Calculation record: density of states near the Fermi level, change in volume per atom and distance to the site's neighbours of point defects in crystals that contain carbon

For 9 point defects in crystals that contain carbon, the density of states near the Fermi level, change in volume per atom and distance to the site's neighbours were calculated with PBEsol, using VASP, and are listed below.

```
crystal  crystal structure                                          defect  DOS within 0.4 eV of the Fermi level (states/eV per atom)  change in volume (%)  mean distance to neighbours (Å)
Si3GeC2                 Cm                      Al-doped, cell of 24 atoms                                                       0.11                  0.57                            1.988
Al3InC3              P-6m2                                         16.7% N                                                       0.24                 -1.85                            2.052
MoC                WC type                                          25% Mn                                                       0.31                 -5.52                            2.119
Ti3NbC4               Pmmm                                         6.25% B                                                       0.25                  0.62                            2.206
ZrHfC2              P4/mmm                      Ti-doped, cell of 32 atoms                                                       0.15                 -1.30                            2.259
Hf2CN                 R-3m                                        7.14% Sn                                                       0.24                  0.72                            2.303
HfTa2C3              P-3m1                                         5.56% P                                                       0.28                  2.46                            2.444
Zr3CN                  R3c                                         12.5% S                                                       0.57                  1.71                            2.455
NbC                 I4/mmm  25% S, +1.6% biaxial strain in the (001) plane                                                       0.46                 10.49                            2.460
```

As a tendency, the crystals with the higher densities of states near the Fermi level also have the larger distances to the site's neighbours. MoC with 25% Mn and Hf2CN with 7.14% Sn depart from this tendency. The density of states near the Fermi level of MoC with 25% Mn is higher (0.31 states/eV per atom against 0.24 states/eV per atom), but its distance to the site's neighbours is smaller (2.119 Å against 2.303 Å). The density of states near the Fermi level ranges from 0.11 states/eV per atom for Al-doped Si3GeC2 to 0.57 states/eV per atom for Zr3CN with 12.5% S.